**Table of band gap, density, volume per atom and formation energy for crystals that contain magnesium**

For 10 crystals that contain magnesium, we report the band gap, density, volume per atom and formation energy as obtained from calculations with PBE, run in GPAW 26.7.0.

```
crystal     structure  band gap (eV)  density (g/cm³)  volume per atom (Å³)  formation energy (eV/atom)
Sr7Mg           P-6m2          0.000              2.6                50.382                        0.04
Mg4Te3Se         P3m1          1.981              3.6                32.389                       -0.96
MgZnBeTe3        P3m1          1.744              4.6                28.658                       -0.51
MgIn3      Cu3Au type          0.000              6.1                25.046                       -0.05
MgCo4Ge         P-6m2          0.000              7.5                12.215                        0.14
Mg2Zn             R32          0.000              3.2                19.749                        0.00
Mg2MnIn       Heusler          0.000              4.5                19.935                        0.16
Mg3ZnS4          Cmmm          1.241              3.2                17.561                       -1.20
MgFePbH6        F-43m          0.771              5.7                 9.490                        0.04
Mg4SiGe          R-3m          0.163              2.5                21.730                       -0.21
```

Looking at the band gap and the formation energy side by side, one tends to fall as the other rises: a larger band gap mostly comes with a lower formation energy. One departure from this trend is MgFePbH6: its band gap of 0.771 eV is larger than that of MgIn3 (0.000 eV), yet its formation energy, 0.04 eV/atom, is higher than the -0.05 eV/atom of MgIn3. The band gaps in this data set were calculated with PBE, which usually gives values smaller than those measured.